Below are mean nearest-neighbour distance and minimum direct gap of 11 films that contain indium. All values were calculated with PBEsol in CP2K.

```json
[
  {"crystal": "InCuSe2(110)", "crystal structure": "I-42d", "film": "4.1 Å", "mean nearest-neighbour distance (Å)": 2.44, "minimum direct gap (eV)": 1.3},
  {"crystal": "In6SbAs5(010)", "crystal structure": "Cm", "film": "13.1 Å", "mean nearest-neighbour distance (Å)": 2.66, "minimum direct gap (eV)": 0.4},
  {"crystal": "AlInSbP(11-20)", "crystal structure": "P3m1", "film": "8.5 Å", "mean nearest-neighbour distance (Å)": 2.51, "minimum direct gap (eV)": 1.2},
  {"crystal": "GaInAsP(11-20)", "crystal structure": "–", "film": "8 Å, As at the surface", "mean nearest-neighbour distance (Å)": 2.43, "minimum direct gap (eV)": 1.4},
  {"crystal": "AlIn2As2P(010)", "crystal structure": "Imm2", "film": "18.7 Å", "mean nearest-neighbour distance (Å)": 2.50, "minimum direct gap (eV)": 0.8},
  {"crystal": "In3Sb2As(100)", "crystal structure": "I-4m2", "film": "9.1 Å", "mean nearest-neighbour distance (Å)": 2.75, "minimum direct gap (eV)": 0.6},
  {"crystal": "InP(110)", "crystal structure": "zinc blende", "film": "12.6 Å", "mean nearest-neighbour distance (Å)": 2.54, "minimum direct gap (eV)": 1.0},
  {"crystal": "In3Sb2P(010)", "crystal structure": "Imm2", "film": "6.7 Å", "mean nearest-neighbour distance (Å)": 2.68, "minimum direct gap (eV)": 0.6},
  {"crystal": "InTlTe2(100)", "crystal structure": "I4/mcm", "film": "12.6 Å", "mean nearest-neighbour distance (Å)": 3.01, "minimum direct gap (eV)": 0.7},
  {"crystal": "Sr2InPO6(110)", "crystal structure": "Fm-3m", "film": "5.4 Å", "mean nearest-neighbour distance (Å)": 1.81, "minimum direct gap (eV)": 1.9},
  {"crystal": "GaIn2SbAs2(100)", "crystal structure": "Imm2", "film": "8.8 Å", "mean nearest-neighbour distance (Å)": 2.57, "minimum direct gap (eV)": 0.9}
]
```

The largest mean nearest-neighbour distance belongs to InTlTe2(100) (3.01 Å), the smallest to Sr2InPO6(110) (1.81 Å). Crystals with a larger mean nearest-neighbour distance mostly have a smaller minimum direct gap. Compare InTlTe2(100) and In6SbAs5(010): the mean nearest-neighbour distance is larger for InTlTe2(100) (3.01 Å, against 2.66 Å), but the minimum direct gap is larger (0.7 eV, against 0.4 eV).